The table below lists the Poisson's ratio, transverse speed of sound and density of 20 crystals that contain nickel, as calculated with EAM in LAMMPS.

| crystal | structure | Poisson's ratio | transverse speed of sound (km/s) | density (g/cm³) |
|---|---|---|---|---|
| NiMo2 | I4/mcm | 0.28 | 3.6 | 9.774 |
| CoNiCu2 | Pmm2 | 0.29 | 2.7 | 8.894 |
| Co3Ni3Cu2 | Pmm2 | 0.31 | 2.8 | 8.895 |
| Fe2CoNi5 | Pmmm | 0.32 | 2.8 | 8.660 |
| FeCoNi9Pt | P3m1 | 0.32 | 2.7 | 10.488 |
| Fe3Ni5 | Pm | 0.32 | 2.6 | 8.573 |
| CoNi2Pd | R3m | 0.33 | 2.5 | 9.659 |
| AlCoNi | P3m1 | 0.33 | 3.2 | 6.827 |
| Fe2CoNi2 | R3m | 0.34 | 2.5 | 8.543 |
| Fe2NiCu4Pt | Amm2 | 0.34 | 2.1 | 10.981 |
| Fe2CoNi4Pt | Pmm2 | 0.34 | 2.3 | 10.979 |
| Fe2CoNi | Cmmm | 0.35 | 2.4 | 8.375 |
| Fe4NiPd2Pt | C2/m | 0.35 | 2.1 | 11.294 |
| Al8CoNi3 | Pm-3m | 0.36 | 2.8 | 4.184 |
| Co3Ni3Pt2 | C2/m | 0.36 | 2.2 | 13.196 |
| Fe3CoNiPd | Amm2 | 0.36 | 2.2 | 8.939 |
| Ni3Pd5 | Cmm2 | 0.37 | 2.1 | 10.798 |
| CoNiPt2 | I4/mmm | 0.38 | 1.9 | 16.532 |
| Co3NiCu8Ag4 | P3m1 | 0.38 | 1.9 | 9.178 |
| Ni2PdPt2 | Imm2 | 0.39 | 1.8 | 15.328 |

The highest density in this set belongs to CoNiPt2 (16.532 g/cm³), and the lowest density belongs to Al8CoNi3 (4.184 g/cm³). In general, a higher transverse speed of sound goes along with a lower density in these crystals, with some exceptions. One exception is NiMo2 compared with Fe2CoNi. Although the transverse speed of sound of NiMo2 is higher, at 3.6 km/s against 2.4 km/s, its density of 9.774 g/cm³ is higher than the 8.375 g/cm³ of Fe2CoNi. These calculations leave open whether all the crystals can be made, since some of them have so far existed only on paper.